For 10 crystals that contain iodine, we calculated minimum direct gaps with r2SCAN, using GPAW 26.7.0. The results are given in the following table. Structural relaxation had been done separately, with PBEsol, prior to the calculations reported here. Unlike the other columns, the mean atomic mass is taken from the formula and not from the calculations.

| crystal | structure | minimum direct gap (eV) | mean atomic mass (u) |
|---|---|---|---|
| Cs3I2Br | P4/mmm | 4.628 | 122 |
| Na3I2Br | P4/mmm | 3.310 | 67 |
| LiCuI2 | Pmn2_1 | 2.522 | 81 |
| Tl3IBr2 | P-6m2 | 2.061 | 150 |
| CsRbZrI6 | F-43m | 2.026 | 119 |
| CsPbI3 | P4/mbm | 1.667 | 144 |
| CsRbPtI6 | F-43m | 0.573 | 131 |
| Cs2GeI3Cl3 | R3m | 0.477 | 92 |
| Cd2PI | P3m1 | 0.453 | 96 |
| CsRbSnI6 | F-43m | 0.182 | 122 |

Comparing the minimum direct gap with the mean atomic mass across the table reveals no consistent pattern. The mean minimum direct gap is 1.129 eV for the crystals outside the group of 3 that contain bromine, and 3.333 eV within that group. Of all entries, CsRbSnI6 shows the smallest minimum direct gap, 0.182 eV, and Cs3I2Br the largest, 4.628 eV.